# Calculated minimum direct gaps for crystals that contain oxygen

Using GLLB-SC in GPAW, we calculated the minimum direct gaps of 13 crystals that contain oxygen, which the table below summarizes. The calculations start from structures previously relaxed with PBEsol. The mean atomic mass follows from the formula alone and does not depend on the calculations.

| crystal | structure | mean atomic mass (u) | minimum direct gap (eV) |
|---|---|---|---|
| TaPb2BiO6 | C2/m | 90 | 4.00 |
| CsCuO | Cmcm | 71 | 3.32 |
| PbZrO3 | Amm2 | 69 | 5.01 |
| ZrHf4O10 | C2/m | 64 | 6.55 |
| SnO2 | P4_2/nmc | 50 | 2.87 |
| CaHfO2F2 | R3m | 48 | 7.74 |
| ZrSnO4 | I-4m2 | 46 | 6.18 |
| MgSnO2 | R-3m | 44 | 1.72 |
| SnSiO4 | P6_3 | 35 | 6.29 |
| Ti2GeO6 | C222 | 29 | 6.31 |
| GeCN2O | P2_1 | 26 | 6.09 |
| TiSiO4 | Cmmm | 23 | 3.01 |
| TiSi2O6 | C222 | 22 | 6.85 |

CaHfO2F2 has the largest minimum direct gap in the table, and MgSnO2 has the smallest minimum direct gap. Ordering the crystals by minimum direct gap does not produce a recognizable trend in the mean atomic mass. Whether each of these crystals can be synthesised is not established by such calculations. Some of them exist only on paper.